**Calculated density, effective electron mass and band gap of crystals that contain aluminium**

For 11 crystals that contain aluminium, the table reports the density, effective electron mass and band gap as calculated with LDA in CP2K.

| crystal | density (g/cm³) | electron mass (mₑ) | band gap (eV) |
|---|---|---|---|
| ScAlB2N4 (P3m1) | 3.551 | 1.23 | 1.817 |
| Sc2Al2GaSb5 (Imm2) | 4.523 | 0.80 | 0.721 |
| ScAlP2 (P3m1) | 2.483 | 0.79 | 1.514 |
| AlBN2 (Pca2_1) | 3.571 | 0.65 | 4.491 |
| ScAlO3 (cubic perovskite) | 4.408 | 0.55 | 1.437 |
| LaAlGa2O6 (R3) | 6.283 | 0.33 | 3.067 |
| AlInB2N4 (Cm) | 4.623 | 0.32 | 1.034 |
| AlGa3O6 (R3) | 5.966 | 0.28 | 3.395 |
| MgAlGa3CdO8 (R3m) | 5.617 | 0.27 | 2.575 |
| AlGaInN3 (Cm) | 5.797 | 0.18 | 1.427 |
| AlGa2SbAs2 (Cm) | 5.041 | 0.05 | 0.610 |

In most pairs of crystals, the one with the higher density has the smaller effective electron mass. Compared with AlGa2SbAs2, LaAlGa2O6 has a higher density (6.283 g/cm³ against 5.041 g/cm³) and still an effective electron mass that is larger (0.33 mₑ against 0.05 mₑ). A further exception involves Sc2Al2GaSb5 and AlBN2: Sc2Al2GaSb5 has the higher density (4.523 g/cm³ against 3.571 g/cm³), yet its effective electron mass of 0.80 mₑ is larger than the 0.65 mₑ of AlBN2.